### Films with (110) faces: work function, surface energy and mean nearest-neighbour distance

Below are work function, surface energy and mean nearest-neighbour distance for 9 films with (110) faces. All values come from PBEsol calculations run in VASP.

<table>
<tr><th>crystal</th><th>crystal structure</th><th>film</th><th>work function (eV)</th><th>surface energy (J/m²)</th><th>mean nearest-neighbour distance (Å)</th></tr>
<tr><td>FeNiB(110)</td><td>Fmmm</td><td>3.6 Å</td><td>4.627</td><td>2.72</td><td>1.963</td></tr>
<tr><td>ZnCu3(110)</td><td>Pmmm</td><td>6.3 Å</td><td>4.814</td><td>1.38</td><td>2.525</td></tr>
<tr><td>MnRh(110)</td><td>CsCl type</td><td>8.5 Å</td><td>4.678</td><td>2.26</td><td>2.527</td></tr>
<tr><td>LiBi(110)</td><td>P4/mmm</td><td>4.7 Å</td><td>3.517</td><td>0.46</td><td>2.920</td></tr>
<tr><td>Sr(110)</td><td>bcc</td><td>9.9 Å</td><td>2.528</td><td>0.40</td><td>3.966</td></tr>
<tr><td>Rh3Te4(110)</td><td>C2/m</td><td>7.6 Å</td><td>4.732</td><td>0.71</td><td>2.543</td></tr>
<tr><td>ZrHf2CN2(110)</td><td>I4mm</td><td>9.1 Å</td><td>2.609</td><td>1.73</td><td>2.184</td></tr>
<tr><td>TiRu2Sn(110)</td><td>Heusler</td><td>8.8 Å</td><td>4.404</td><td>2.26</td><td>2.571</td></tr>
<tr><td>ZnCu(110)</td><td>CsCl type</td><td>12.3 Å</td><td>4.738</td><td>1.35</td><td>2.516</td></tr>
</table>

The largest mean nearest-neighbour distance belongs to Sr(110) with 3.966 Å, the smallest mean nearest-neighbour distance to FeNiB(110) with 1.963 Å. Most crystals with a higher surface energy have a smaller mean nearest-neighbour distance, with some exceptions. Compare TiRu2Sn(110) and ZnCu(110). With 2.26 J/m², the surface energy of TiRu2Sn(110) is higher than the 1.35 J/m² of ZnCu(110), yet its mean nearest-neighbour distance, 2.571 Å, is larger than 2.516 Å.